# Data for crystals of two elements: calculated mean nearest-neighbour distance and maximum zone-centre phonon frequency without LO shift

The table below lists the mean nearest-neighbour distance and maximum zone-centre phonon frequency without LO shift of 7 crystals of two elements. All values were calculated with SevenNet-0 in SevenNet 0.13.0.

| crystal | mean nearest-neighbour distance (Å) | max. phonon at Γ, no LO shift (cm⁻¹) |
|---|---|---|
| IrO2 (rutile) | 1.9833 | 676.1 |
| FeF2 (rutile) | 2.0578 | 364.6 |
| CuIr2 (I4/mcm) | 2.4178 | 347.2 |
| SiSn (P3m1) | 2.5606 | 403.3 |
| NiRu5 (P-6m2) | 2.5930 | 310.1 |
| MnRh (CsCl type) | 2.6343 | 215.1 |
| BaGe2 (CdI2 type) | 2.8831 | 151.8 |

The highest maximum zone-centre phonon frequency without LO shift in the table belongs to IrO2 (676.1 cm⁻¹). The lowest maximum zone-centre phonon frequency without LO shift belongs to BaGe2 (151.8 cm⁻¹). Broadly, the mean nearest-neighbour distance moves against the maximum zone-centre phonon frequency without LO shift: a higher maximum zone-centre phonon frequency without LO shift mostly goes with a smaller mean nearest-neighbour distance. One exception is SiSn. Its maximum zone-centre phonon frequency without LO shift is higher than that of FeF2 (403.3 cm⁻¹ against 364.6 cm⁻¹), yet its mean nearest-neighbour distance is larger (2.5606 Å against 2.0578 Å).